# Results for point defects in crystals that contain germanium: distance to the site's neighbours and change in volume per atom

Each of the 11 point defects in crystals that contain germanium below was calculated with PBEsol in VASP 6.6.1, and the table gives the resulting distance to the site's neighbours and change in volume per atom.

| crystal | crystal structure | defect | mean distance to neighbours (Å) | change in volume (%) |
|---|---|---|---|---|
| Si2GeSn2 | Imm2 | 25% In | 2.729 | 5.7 |
| BaGeB2O6 | R-3 | 25% Al | 1.781 | 4.2 |
| CoNiSi2Ge2 | R3m | Pd-doped, cell of 24 atoms | 2.487 | 3.3 |
| Ge2SiN4 | spinel | In-doped, cell of 56 atoms | 2.067 | 2.5 |
| Ti4Ni4Si3Ge | Pm | 12.5% Ag | 2.694 | 2.5 |
| ZnGeO3 | R3c | Ga-doped, cell of 40 atoms | 1.947 | 1.9 |
| Al3Pd4Ge | R3 | Sb-doped, cell of 32 atoms | 2.688 | 1.7 |
| CdGeAs2 | I-42d | Sn-doped, cell of 32 atoms | 2.693 | 1.5 |
| Nb3Ge | Pm-3n | 12.5% Sb | 2.916 | 1.1 |
| MgGeO3 | Cm | Ga-doped, cell of 30 atoms | 2.037 | 1.0 |
| SiGe | zinc blende | B-doped, cell of 32 atoms | 2.117 | −2.7 |

The largest distance to the site's neighbours in the set belongs to Nb3Ge with 12.5% Sb at 2.916 Å, the smallest to BaGeB2O6 with 25% Al at 1.781 Å. The changes in volume per atom do not follow the distances to the site's neighbours in any clear way in these data. Si2GeSn2 with 25% In and Sb-doped Al3Pd4Ge have nearly the same distance to the site's neighbours, 2.729 Å and 2.688 Å, yet their changes in volume per atom clearly differ: 5.7 % and 1.7 %. The mean distance to the site's neighbours is 1.922 Å for the 3 crystals that contain oxygen and 2.549 Å for those that do not.